### Crystals of 5 elements compared by mean nearest-neighbour distance and density

We calculated the mean nearest-neighbour distance and density of 17 crystals of 5 elements with PET-MAD-S 1.6+D3(BJ). The calculations used UPET. The table gives the results. Mean atomic masses are taken from the formula alone.

```
crystal         structure  mean atomic mass (u)  mean nearest-neighbour distance (Å)  density (g/cm³)
Bi4Sb4Te5Se6S          Pm                   123                               2.9237             6.80
Cs2NbW2SbO12         C2/m                    58                               2.0526             6.26
Ga2CuAgTe3Se           Cm                    97                               2.4993             5.93
Sc4AlGa2InN8           Cm                    36                               2.1369             5.68
Ga3CuAsPTe2    I2_12_12_1                    79                               2.4472             5.50
YAl2Ga4InN8            Pm                    41                               1.9382             5.48
Ga2In2SbAs2P           C2                    84                               2.4698             5.41
Sc4Al2GaInN8         P2/m                    33                               2.1383             5.28
YAl6GaIn4N12           P1                    39                               1.9422             5.25
MgZn3Si2Ge2N8          P1                    33                               1.8393             5.14
Al2Ga8Sb6AsP3          P1                    76                               2.4811             5.00
Al2In2SbAs2P           Pm                    73                               2.4909             4.68
AlGa6InAs4P4           P1                    61                               2.3851             4.67
Cs2SnPbICl5          Pmmm                    90                               3.0209             3.97
Ti3Cu2P6TeO24          R3                    27                               1.6183             3.54
H2C6S2I2O             P-1                    31                               1.4234             3.03
H5C9SClO              P-1                    12                               1.2666             1.72
```

Mean atomic mass and mean nearest-neighbour distance mostly rise together. A higher mean atomic mass usually comes with a larger mean nearest-neighbour distance. YAl2Ga4InN8 and Sc4Al2GaInN8 go against this trend. The mean atomic mass of YAl2Ga4InN8 is higher (41 u against 33 u). Yet its mean nearest-neighbour distance is smaller: 1.9382 Å against 2.1383 Å. For mean nearest-neighbour distance, Cs2SnPbICl5 stands at the top with 3.0209 Å. H5C9SClO stands at the bottom with 1.2666 Å.